## Calculated mean nearest-neighbour distance and surface energy, films with (311) faces

For 13 films with (311) faces, the mean nearest-neighbour distance and surface energy were calculated with PBEsol using VASP. The results are tabulated below.

| crystal | crystal structure | film | mean nearest-neighbour distance (Å) | surface energy (J/m²) |
|---|---|---|---|---|
| Sr(311) | bcc | 5.1 Å | 3.958 | 0.43 |
| Mg(311) | fcc | 5.4 Å | 3.047 | 0.80 |
| Na2Te(311) | antifluorite | 8.7 Å | 2.934 | 0.47 |
| Au(311) | fcc | 3.7 Å | 2.772 | 1.23 |
| Al(311) | fcc | 8.5 Å | 2.754 | 1.16 |
| Pd(311) | fcc | 10.5 Å | 2.681 | 1.95 |
| Li2Te(311) | antifluorite | 11.8 Å | 2.667 | 0.61 |
| Cu(311) | fcc | 10.7 Å | 2.473 | 1.88 |
| Al2Pd(311) | antifluorite | 3.6 Å | 2.430 | 1.67 |
| Ni(311) | fcc | 9.4 Å | 2.393 | 2.70 |
| Co(311) | fcc | 10.4 Å | 2.387 | 2.98 |
| NiCu2(311) | fluorite | 11.4 Å | 2.310 | 1.80 |
| CoSi2(311) | fluorite | 8.0 Å | 2.277 | 2.34 |

The table showed a tendency for the surface energy to be lower in crystals whose mean nearest-neighbour distance was larger. One case ran the other way: Au(311), with the larger mean nearest-neighbour distance (2.772 Å against 2.667 Å for Li2Te(311)), had a surface energy of 1.23 J/m², higher than the 0.61 J/m² of Li2Te(311).

Al2Pd(311) and Ni(311) had nearly the same mean nearest-neighbour distance (2.430 Å and 2.393 Å) but clearly different values of surface energy (1.67 J/m² and 2.70 J/m²). Sr(311) came out with the largest mean nearest-neighbour distance (3.958 Å), while CoSi2(311) had the smallest mean nearest-neighbour distance (2.277 Å).